Band gap and effective electron mass of single layers

For 7 single layers, we collect here the band gap and effective electron mass as obtained from PBE+SOC calculations carried out in GPAW. The crystal structures entering these calculations had been relaxed with PBEsol in a prior step.

```
crystal,band gap (eV),electron mass (mₑ)
CaHBr,4.191,0.6
ZnCdF4,3.959,0.6
CaHCl,3.896,0.6
CaHI,3.624,0.5
GaInS2,2.090,0.2
GaInSe2,1.570,0.2
MoTe2,1.044,0.5
```

On the whole, the band gap is larger where the effective electron mass is larger, although the trend is not strict. Among the departures from this tendency is MoTe2. Its effective electron mass of 0.5 mₑ exceeds the 0.2 mₑ of GaInS2, whereas its band gap (1.044 eV) is smaller than the 2.090 eV found for GaInS2.

If we separate the 3 crystals that contain calcium from the rest, their mean band gap is 3.904 eV, against 2.166 eV for the others. Among these crystals, CaHBr has the largest band gap, at 4.191 eV, while MoTe2 has the smallest, at 1.044 eV.